Gap between filled and empty levels and maximum atomic spin moment for a set of oxygen vacancies

Here are the gap between filled and empty levels and maximum atomic spin moment I calculated for 9 oxygen vacancies, using r2SCAN as implemented in VASP 6.6.1.

| crystal | crystal structure | defect | gap between filled and empty levels (eV) | max. spin moment of an atom (μB) |
|---|---|---|---|---|
| MnHO2 | P2_1/c | O vacancy (4-fold site), cell of 31 atoms | 0.823 | 4.273 |
| CrGaO3 | R3c | O vacancy, cell of 39 atoms | 1.204 | 2.989 |
| CoMoTeO6 | – | O vacancy (1-fold site), sheet, cell of 35 atoms | 1.052 | 2.708 |
| Ca2VO3 | C2/m | O vacancy (next to 3 Ca and 3 V), cell of 47 atoms | 1.441 | 2.538 |
| TiVO3 | R3c | O vacancy, cell of 39 atoms | 0.504 | 2.278 |
| MgTiO3 | C2/m | O vacancy (3-fold site), cell of 29 atoms | 0.109 | 0.599 |
| BaTiO3 | P4mm | O vacancy (next to 1 Ti), cell of 29 atoms | 0.000 | 0.227 |
| Ta2O5 | C2/c | O vacancy (site 2 of 3), cell of 27 atoms | 0.584 | 0.000 |
| Ba3MgNb2O9 | P-3m1 | O vacancy (next to 2 Nb), cell of 29 atoms | 0.000 | 0.000 |

Among the crystals that contain titanium, of which there are 3, the mean gap between filled and empty levels comes to 0.204 eV. The other crystals have a mean of 0.851 eV. The maximum atomic spin moment follows the gap between filled and empty levels fairly well, in the sense that crystals whose gap between filled and empty levels is larger mostly have a larger maximum atomic spin moment too. Not every pair fits, though. The O vacancy in Ca2VO3 has a gap between filled and empty levels of 1.441 eV and the O vacancy in MnHO2 one of 0.823 eV, so the O vacancy in Ca2VO3 is the one with the larger gap between filled and empty levels, and still its maximum atomic spin moment of 2.538 μB is smaller than the 4.273 μB of the O vacancy in MnHO2.